### Computed values of minimum direct gap, mean nearest-neighbour distance and density for crystals of four elements

For 14 crystals of four elements, the minimum direct gap, mean nearest-neighbour distance and density were calculated with LDA, using VASP, and are given below.

| crystal | minimum direct gap (eV) | mean nearest-neighbour distance (Å) | density (g/cm³) |
|---|---|---|---|
| Ca4SiIBr3 (P-43m) | 0.38 | 2.908 | 2.9 |
| RbKGe2O3 (R-3m) | 1.08 | 2.142 | 4.1 |
| MgZn3Sn2Se6 (P31m) | 0.63 | 2.494 | 5.0 |
| Mg3BeHg3Te7 (R3m) | 0.23 | 2.699 | 5.9 |
| ZnCu2SiTe4 (I-42m) | 0.27 | 2.525 | 6.0 |
| LaYMgO4 (I4mm) | 2.74 | 2.050 | 6.1 |
| Sr2LuNbO6 (Amm2) | 1.67 | 2.068 | 6.5 |
| Ba2CaWO6 (I4/m) | 2.93 | 2.115 | 7.0 |
| Sr2CdWO6 (I4/m) | 3.00 | 2.067 | 7.2 |
| Ba2HfTiO6 (Pmm2) | 2.49 | 2.124 | 7.5 |
| CaHf2SnO6 (Amm2) | 3.25 | 2.040 | 7.5 |
| NaHf2BiO6 (Fm-3m) | 1.02 | 2.186 | 8.6 |
| ZrSnPb2O6 (Pmm2) | 2.53 | 2.114 | 8.7 |
| HfTiPb2O6 (P4/m) | 2.05 | 2.100 | 9.7 |

Of the crystals in the table, CaHf2SnO6 had the largest minimum direct gap, at 3.25 eV, and Mg3BeHg3Te7 the smallest, at 0.23 eV. Where the minimum direct gap was larger, the mean nearest-neighbour distance was usually smaller.

Ba2CaWO6 and Sr2LuNbO6 went against this. With a minimum direct gap of 2.93 eV, Ba2CaWO6 exceeded Sr2LuNbO6, at 1.67 eV, yet the mean nearest-neighbour distance of Ba2CaWO6 was 2.115 Å and thus larger than the 2.068 Å of Sr2LuNbO6. A mean minimum direct gap of 2.28 eV was found for the 10 crystals that contain oxygen, compared with 0.38 eV for the remaining ones.